All values in the table were calculated with LDA using Quantum ESPRESSO. They cover the volume per atom, longitudinal speed of sound and elastic constant C12 of 12 crystals with the cubic perovskite structure.

| crystal | volume per atom (Å³) | longitudinal speed of sound (km/s) | C12 (GPa) |
|---|---|---|---|
| CaSiO3 | 8.86 | 10.53 | 169 |
| CaGeO3 | 10.15 | 8.59 | 127 |
| KTaO3 | 12.37 | 7.44 | 83 |
| NaTaO3 | 11.86 | 7.39 | 78 |
| BaNbO3 | 13.28 | 7.01 | 108 |
| SiPbO3 | 9.91 | 6.68 | 190 |
| PbTiO3 | 11.70 | 6.36 | 136 |
| RbAgF3 | 15.47 | 4.55 | 57 |
| RbCaCl3 | 28.36 | 4.41 | 10 |
| CsCaCl3 | 28.84 | 4.16 | 12 |
| CaTlCl3 | 27.70 | 3.57 | 12 |
| LiPbH3 | 10.05 | 3.34 | 45 |

Across the table, elastic constant C12 and longitudinal speed of sound largely rise together. SiPbO3 and CaGeO3 do not follow this: SiPbO3 has the higher elastic constant C12 (190 GPa against 127 GPa), but its longitudinal speed of sound is lower (6.68 km/s against 8.59 km/s). CaSiO3 marks the upper end of the longitudinal speed of sound range with 10.53 km/s, and LiPbH3 the lower end with 3.34 km/s. Splitting the table into the 7 crystals that contain oxygen and the rest gives mean longitudinal speeds of sound of 7.71 km/s and 4.01 km/s.